**Computed formation energies of crystals of three elements**

Here we have 7 crystals of three elements. Their formation energies were computed with PBEsol, using GPAW. Unlike the other columns, the mean atomic mass needs no calculation, since the formula fixes it.

| crystal | structure | formation energy (eV/atom) | mean atomic mass (u) |
|---|---|---|---|
| Zr3TiN4 | Imma | -1.91 | 47 |
| Sc2InN3 | C2/m | -1.29 | 41 |
| Ca3SiS | P3m1 | -0.82 | 36 |
| KZnP | P6_3/mmc | -0.45 | 45 |
| ScCdSi | P-6m2 | -0.35 | 62 |
| FeBiBr | Pmn2_1 | 0.00 | 115 |
| In3B5As8 | Pm | 0.28 | 62 |

The formation energy and the mean atomic mass tend to go up together: where the formation energy is higher, the mean atomic mass is mostly higher as well. The tendency does not hold for Ca3SiS and Zr3TiN4. The formation energy is -0.82 eV/atom for Ca3SiS and -1.91 eV/atom for Zr3TiN4, while the mean atomic mass is 36 u and 47 u respectively, so the mean atomic mass of Ca3SiS is lower. For the formation energy, the extremes are In3B5As8 (0.28 eV/atom) and Zr3TiN4 (-1.91 eV/atom).